### Results for crystals that contain gadolinium: net spin moments per atom

For 9 crystals that contain gadolinium, we calculated net spin moments per atom with rSCAN as implemented in VASP, and the results are collected below. For the structures, we relied on a prior relaxation with PBEsol. The mean atomic mass simply comes from the formula and is not an output of the calculations.

```
crystal    structure  mean atomic mass (u)  net moment per atom (μB)
GdGa3O6           Cm                 46.24                      0.70
GdPt5         P6/mmm                188.78                      1.17
GdInPt4        F-43m                175.40                      1.18
GdPtSn2       P4/mmm                147.44                      1.79
GdCo5         P6/mmm                 75.32                      2.47
GdCd2    cubic Laves                127.36                      2.56
GdMg2    cubic Laves                 68.62                      2.84
GdGa       CsCl type                113.49                      3.59
GdGa            Cmcm                113.49                      3.79
```

Sorting the table by mean atomic mass does not bring the net spin moment per atom into any clear order. If we split the table, the 3 crystals that contain platinum average 1.38 μB in net spin moment per atom, the remaining ones 2.66 μB.